## Calculated minimum optical phonon frequencies of crystals that contain aluminium

Table entries give the minimum optical phonon frequencies for 11 crystals that contain aluminium. These values come from PBEsol calculations carried out in the unnamed code. The mean atomic mass is determined by the formula and does not depend on the calculations.

\begin{tabular}{lrr}
\hline
crystal & min. optical phonon at Γ (cm⁻¹) & mean atomic mass (u) \\
\hline
AlIn4Sb5 (Cm) & 36.5 & 109.51 \\
AlB5Sb6 (P3m1) & 37.1 & 67.63 \\
Ga3AlAs4 (Cm) & 59.6 & 66.98 \\
AlGa8Ni6 (R-3) & 89.0 & 62.46 \\
AlIn2P3 (P3m1) & 49.0 & 58.26 \\
Al2NiRh (Heusler) & 168.6 & 53.89 \\
Al3Cu5 (Cmmm) & 106.3 & 49.83 \\
ZnAl (Fd-3m) & 102.2 & 46.18 \\
SrLaAlO4 (I4mm) & 119.1 & 45.36 \\
AlB3As4 (P-43m) & 138.7 & 44.89 \\
InAlN2 (Pmn2\_1) & 101.3 & 42.45 \\
\hline
\end{tabular}

The mean atomic mass and the minimum optical phonon frequency tend to move in opposite directions. Al2NiRh and InAlN2 run against this tendency. Al2NiRh has the higher mean atomic mass (53.89 u against 42.45 u), yet its minimum optical phonon frequency is higher (168.6 cm⁻¹ against 101.3 cm⁻¹). The minimum optical phonon frequency ranges from 36.5 cm⁻¹ for AlIn4Sb5 to 168.6 cm⁻¹ for Al2NiRh. The 3 crystals that contain indium have a mean minimum optical phonon frequency of 62.3 cm⁻¹. For the others, the mean is 102.6 cm⁻¹.